### Crystals of space group P6_3/m compared by lattice parameter c and volume per atom

For 9 crystals of space group P6_3/m, the lattice parameter c and volume per atom given here were calculated with PBE, using GPAW 26.7.0. Unlike the other columns, the mean atomic mass is obtained from the formula alone and not from the calculations.

| crystal | c (Å) | volume per atom (Å³) | mean atomic mass (u) |
|---|---|---|---|
| Si3N4 | 2.9352 | 10.731 | 20.04 |
| Ge3N4 | 3.1237 | 12.857 | 39.13 |
| Sn3N4 | 3.4631 | 17.032 | 58.88 |
| V3Te4 | 3.5476 | 23.410 | 94.75 |
| Ta3Te4 | 3.6103 | 26.157 | 150.46 |
| Si3As4 | 3.9480 | 25.565 | 54.85 |
| InMo3Se3 | 4.5141 | 23.023 | 91.37 |
| InMo3Te3 | 4.6032 | 26.220 | 112.21 |
| TlMo3Te3 | 4.6056 | 26.908 | 125.00 |

With 26.908 Å³, TlMo3Te3 shows the largest volume per atom of the set, while Si3N4, with 10.731 Å³, shows the smallest. Taken as a whole, the data suggest that a larger volume per atom is usually accompanied by a larger lattice parameter c. Ta3Te4 and InMo3Se3 illustrate that the relation is not strict: Ta3Te4 has the larger volume per atom of the two (26.157 Å³ against 23.023 Å³), yet the smaller lattice parameter c (3.6103 Å against 4.5141 Å). With almost equal volume per atom, namely 26.157 Å³ for Ta3Te4 and 26.220 Å³ for InMo3Te3, the two crystals nevertheless show a clear difference in lattice parameter c: 3.6103 Å and 4.6032 Å. In the series Si3N4 10.731 Å³, Ge3N4 12.857 Å³, Sn3N4 17.032 Å³, in which one element is replaced by the next member of its group, the volume per atom increases at every step.